We calculated the density, volume per atom and band gap of 11 crystals of space group Cmc2_1 that contain oxygen using PBEsol as implemented in VASP. The table below collects the values. The average atomic mass came from the formula alone, not from the calculations. Measured band gaps are usually larger than those calculated with PBEsol.

```
crystal,density (g/cm³),volume per atom (Å³),mean atomic mass (u),band gap (eV)
YTaO4,7.076,13.058,55.6,3.543
MgCdHgO3,7.069,15.085,64.2,0.000
ScTaO4,6.338,12.658,48.3,3.389
La2TiGeO7,6.293,12.242,46.4,2.563
GaCuO2,6.014,11.408,41.3,0.000
La2SeSO2,5.962,19.534,70.1,0.852
Nb3N2O3,5.722,12.867,44.3,0.000
Sc2HfO5,5.464,13.234,43.5,4.606
Mg3Sn2O7,5.266,11.098,35.2,2.433
MgCu2O3,4.818,11.453,33.2,0.000
Ca3Mn2O7,4.318,10.964,28.5,0.590
```

In this table, the band gap and the density showed no clear relation to each other.